### Band gap, mean nearest-neighbour distance and density of crystals of space group C222 that contain gallium

The table gives calculated band gap, mean nearest-neighbour distance and density for 13 crystals of space group C222 that contain gallium. The calculations were done in VASP 6.6.1 at the PBE level. The mean atomic mass in the table is not a calculated result, since it follows directly from the formula.

| crystal | band gap (eV) | mean nearest-neighbour distance (Å) | mean atomic mass (u) | density (g/cm³) |
|---|---|---|---|---|
| AlGa2P3 | 1.64 | 2.38 | 43.23 | 3.44 |
| AlGa5P6 | 1.61 | 2.38 | 46.79 | 3.73 |
| Ga6P5N | 0.75 | 2.24 | 48.93 | 4.26 |
| Ga3AsP2 | 1.06 | 2.40 | 57.67 | 4.40 |
| Ga3Ge2BiS8 | 0.00 | 2.48 | 58.56 | 4.68 |
| AlGa4InAs6 | 0.23 | 2.50 | 72.52 | 4.89 |
| Nb2Al5Ga | 0.00 | 2.71 | 48.81 | 5.08 |
| AlGa5Sb6 | 0.00 | 2.69 | 92.18 | 5.09 |
| GaIn2Sb3 | 0.00 | 2.77 | 110.77 | 5.37 |
| YSc4Ga2InN8 | 1.15 | 2.22 | 39.69 | 5.57 |
| Ga3Ge2BiSe8 | 0.00 | 2.58 | 85.37 | 5.80 |
| AlGa2In2N5 | 0.68 | 2.01 | 46.61 | 5.90 |
| TiCr2Ga6 | 0.00 | 2.64 | 63.36 | 6.60 |

On average, the band gap is 1.27 eV for the 4 crystals that contain phosphorus and 0.23 eV for the rest. Crystals with a larger mean nearest-neighbour distance mostly have a smaller band gap. One case that goes against this is AlGa2P3 compared with AlGa2In2N5. With a mean nearest-neighbour distance of 2.38 Å against 2.01 Å, AlGa2P3 has the larger mean nearest-neighbour distance, but its band gap of 1.64 eV is larger than the 0.68 eV of AlGa2In2N5.

The densities here are likely a little low, since PBE usually gives volumes a little larger than measured.